Listed below are 9 crystals that contain palladium with their volume per atom and density, as calculated with PBE in Quantum ESPRESSO. The mean atomic mass listed for each crystal followed from its formula and was not computed.

```
crystal,structure,volume per atom (Å³),mean atomic mass (u),density (g/cm³)
Co7Pd3,P3m1,12.5,73.18,9.734
Cu6PdRhN2,P4/mmm,11.6,61.86,8.865
ScTaPd2Si2,R3m,18.0,82.49,7.604
Ag5Pd3,I4/mmm,16.8,107.33,10.630
Y3Pd4,R-3,20.9,98.91,7.849
Pd2Si,P-62m,14.4,80.31,9.229
BaPd2,cubic Laves,22.1,116.72,8.756
CdPd2,P6_3/mmc,17.7,108.42,10.170
AlPd2,Pnma,14.8,79.94,8.998
```

Of the crystals listed, BaPd2 had the largest volume per atom, 22.1 Å³, and Cu6PdRhN2 had the smallest volume per atom, 11.6 Å³. A larger volume per atom mostly went together with a higher mean atomic mass. An exception was ScTaPd2Si2: its volume per atom of 18.0 Å³ was larger than the 16.8 Å³ of Ag5Pd3, yet its mean atomic mass, 82.49 u, was lower than that of Ag5Pd3, 107.33 u. Y3Pd4 and CdPd2 likewise did not follow the tendency: with 20.9 Å³ against 17.7 Å³, Y3Pd4 had the larger volume per atom, while its mean atomic mass was lower, at 98.91 u against 108.42 u for CdPd2. ScTaPd2Si2 and CdPd2 had nearly the same volume per atom, 18.0 Å³ and 17.7 Å³, but clearly different values of mean atomic mass, 82.49 u and 108.42 u.

Calculations with PBE usually give slightly larger volumes than measured, and hence slightly lower densities.